## Change in volume per atom, gap between filled and empty levels and distance to the site's neighbours of point defects in crystals that contain oxygen

The following table holds calculated values. It gives the change in volume per atom, gap between filled and empty levels and distance to the site's neighbours for 12 point defects in crystals that contain oxygen. The calculations used optB88-vdW in CP2K.

```
crystal    crystal structure                                                               defect  change in volume (%)  gap between filled and empty levels (eV)  mean distance to neighbours (Å)
LuVO4                 I4_1/a                                                             12.5% Se                14.979                                     1.152                            2.274
CeO2                fluorite                                           Zr-doped, cell of 24 atoms                -2.472                                     0.696                            2.266
SrSnO3                  Pnma                                           In-doped, cell of 40 atoms                 0.919                                     0.000                            2.178
BaTiO3                  P4mm                                                             12.5% Sr                -1.122                                     1.737                            2.825
HfTiGe2O8               Pmm2                                                             6.25% Cl                 3.154                                     0.000                            2.513
SrTiO3      cubic perovskite                                           Si-doped, cell of 40 atoms                -2.154                                     1.757                            1.858
SrSc2O4                 Cmcm                                           Bi-doped, cell of 42 atoms                 2.886                                     2.217                            2.366
Ga4SnO8                 C2/m                                           Pb-doped, cell of 26 atoms                 4.017                                     0.000                            2.194
CdSnO3                  C2/m                                                               25% Sb                 2.373                                     0.000                            2.132
Ba2ZrHfO6             P4/mmm                                           Ni-doped, cell of 40 atoms                -2.712                                     0.344                            1.999
GeSnO4                  Cmmm                                           Si-doped, cell of 24 atoms                -2.341                                     0.943                            1.847
CaCdO2                P4/mmm  Ga-doped, +3.6% biaxial strain in the (001) plane, cell of 32 atoms                -0.567                                     0.000                            2.149
```

Consider the 3 crystals that contain strontium. Their gap between filled and empty levels has a mean of 1.325 eV. The other crystals have a mean gap between filled and empty levels of 0.541 eV. No clear link between the gap between filled and empty levels and the change in volume per atom appears in this table.